**Electron affinity and minimum direct gap of films with (11-20) faces**

We calculated the electron affinity and minimum direct gap of 8 films with (11-20) faces with PBE, using GPAW 26.7.0. The results are summarized in the table. The structures used here come from an earlier relaxation with PBEsol.

| crystal | crystal structure | film | electron affinity (eV) | minimum direct gap (eV) |
|---|---|---|---|---|
| GaIn2N3(11-20) | P3m1 | 6.8 Å | 4.530 | 0.9 |
| BiAs(11-20) | R3m | 16.7 Å | 4.387 | 0.4 |
| AlGaInAs3(11-20) | P3m1 | 8.2 Å | 3.844 | 1.4 |
| LiTaO3(11-20) | R3c | 5.1 Å | 2.390 | 3.9 |
| NaBiSe2(11-20) | R3m | 9.8 Å | 3.807 | 1.4 |
| MgTiIn2N4(11-20) | P-6m2 | 5.3 Å | 4.219 | 0.4 |
| ZnS(11-20) | wurtzite | 9.5 Å | 3.461 | 2.7 |
| HgCdTe2(11-20) | P3m1 | 9.2 Å | 3.863 | 1.3 |

- As a rule, the minimum direct gap is smaller where the electron affinity is larger, though the trend is not strict.
- For GaIn2N3(11-20) and MgTiIn2N4(11-20), the relation is reversed. The electron affinity of GaIn2N3(11-20) is larger (4.530 eV against 4.219 eV), but its minimum direct gap is larger (0.9 eV against 0.4 eV).
- The mean minimum direct gap is 0.9 eV among the 3 crystals that contain indium and 1.9 eV among those that do not.